The density and mean nearest-neighbour distance of crystals that contain indium

What follows is a table of 10 crystals that contain indium together with their density and mean nearest-neighbour distance. The values are not measured but calculated, using PBE as implemented in VASP 6.6.1. The mean atomic mass is listed alongside the calculated values, although it follows simply from the composition given by the formula. Measured volumes are usually a little smaller than those from PBE, so densities from PBE tend to be slightly too low.

```
crystal             density (g/cm³)  mean atomic mass (u)  mean nearest-neighbour distance (Å)
InAu4Sb (F-43m)                13.5                170.74                               2.9788
InPb (R-3m)                     8.9                161.01                               3.4730
In3Ni2Cu (Cmmm)                 8.0                 87.57                               2.6515
GaInSe2 (P2/m)                  5.9                 85.62                               2.8502
In5BiSb4 (I-4m2)                5.7                127.01                               2.8860
Al2InNi (P2/m)                  5.6                 56.87                               2.6314
AlGaIn4As6 (C222)               5.1                 83.79                               2.5900
AlGaIn2As3P (Pmm2)              4.7                 72.76                               2.5017
GaIn2P3 (Imm2)                  4.4                 65.38                               2.4524
Al5In (P2/m)                    3.8                 41.62                               2.8606
```

The largest mean nearest-neighbour distance in the table belongs to InPb and the smallest to GaIn2P3, the two values being 3.4730 Å and 2.4524 Å. The mean nearest-neighbour distance broadly follows the density, so that crystals whose density is higher tend to have a mean nearest-neighbour distance that is larger too. Compare Al2InNi and Al5In. Although the density of Al2InNi is higher (5.6 g/cm³ against 3.8 g/cm³), its mean nearest-neighbour distance (2.6314 Å) is smaller than the 2.8606 Å of Al5In.